Ionisation energy, surface energy and electron affinity of films that contain carbon

PBEsol calculations in Quantum ESPRESSO 7.5 supplied the ionisation energy, surface energy and electron affinity of the 8 films that contain carbon in the following table.

```
crystal         crystal structure   film  ionisation energy (eV)  surface energy (J/m²)  electron affinity (eV)
AlInTeC(11-20)                R3m  7.7 Å                    4.92                   0.77                   3.964
GeSn2C(11-20)                 R3m  7.8 Å                    4.29                   0.64                   4.130
SiC(010)                       Cm  4.3 Å                    4.80                   1.10                   4.763
Si2GeC(100)                Pmn2_1  6.6 Å                    4.99                   0.87                   4.475
Si2C(11-20)                  P3m1  6.4 Å                    4.96                   1.49                   4.894
Si3C(11-20)                  P3m1  8.4 Å                    4.65                   0.73                   4.591
Al2CS(11-20)                 P3m1  8.6 Å                    4.76                   1.22                   3.439
ZrSiC2(11-20)              P6_3mc  8.2 Å                    3.71                   1.22                   2.813
```

Ordering the crystals by surface energy does not bring the ionisation energy into any recognisable order. Of the crystals in the table, Si2C(11-20) has the highest surface energy, at 1.49 J/m², and GeSn2C(11-20) the lowest, at 0.64 J/m².